## Crystals that contain tin: density and volume per atom

The table lists density and volume per atom for 12 crystals that contain tin, calculated with OFR2 in VASP 6.6.1. Mean atomic mass follows directly from composition and needs no calculation.

```
crystal                density (g/cm³)  mean atomic mass (u)  volume per atom (Å³)
Ba2TiSnO6 (Fm-3m)                  6.7                  53.7                 13.29
Ti3Sn (Pm-3n)                      6.2                  65.6                 17.56
SiSn (Pmma)                        4.6                  73.4                 26.60
Zn3Sn (Cu3Au type)                 7.6                  78.7                 17.31
LiInSn (half-Heusler)              6.0                  80.2                 22.22
NiSn (NiAs type)                   8.8                  88.7                 16.79
ScPd2Sn (Heusler)                  9.1                  94.1                 17.21
InNiSn (half-Heusler)              8.4                  97.4                 19.27
LuPd2Sn (Heusler)                 11.6                 126.6                 18.19
AuPdSn4 (P4/mmm)                   9.2                 129.7                 23.48
MnPt2Sn (Heusler)                 14.4                 141.0                 16.20
AuSn (R-3m)                       11.7                 157.8                 22.39
```

Mean atomic mass and density tend to rise together: where mean atomic mass is higher, density is usually higher. An exception: SiSn has a higher mean atomic mass than Ba2TiSnO6 (73.4 u, 53.7 u), while its density of 4.6 g/cm³ is lower than the 6.7 g/cm³ of Ba2TiSnO6.

SiSn is less dense than Ba2TiSnO6 although its atoms are heavier. The reason is space: its volume per atom is 26.60 Å³, against 13.29 Å³ for Ba2TiSnO6. Density is mean atomic mass over volume per atom, so the extra room decides it. The highest density in the table belongs to MnPt2Sn (14.4 g/cm³), the lowest to SiSn (4.6 g/cm³).